With HSE06@PBE in GPAW, the minimum direct gaps were calculated for 6 crystals that contain aluminium, and the table collects the results. Before these calculations, the structures were relaxed with PBEsol. Unlike the other columns, the mean atomic mass is fixed by the formula alone.

| crystal | minimum direct gap (eV) | mean atomic mass (u) |
|---|---|---|
| YAl3N4 (P-43m) | 4.39 | 28.2 |
| InAlN2 (P4/mmm) | 3.59 | 42.5 |
| Al5GaP6 (P31m) | 2.92 | 32.5 |
| Al5InAs4P2 (Pmm2) | 2.04 | 50.9 |
| AlGaIn2N4 (Pm) | 1.73 | 47.8 |
| AlGaIn2P4 (P3m1) | 1.71 | 56.3 |

Of the crystals listed, YAl3N4 has the largest minimum direct gap, at 4.39 eV, and AlGaIn2P4 the smallest minimum direct gap, at 1.71 eV. On the whole, the minimum direct gap falls as the mean atomic mass rises, though not in every case. A counterexample is InAlN2, whose mean atomic mass of 42.5 u is higher than the 32.5 u of Al5GaP6, while its minimum direct gap, 3.59 eV, is larger than the 2.92 eV found for Al5GaP6.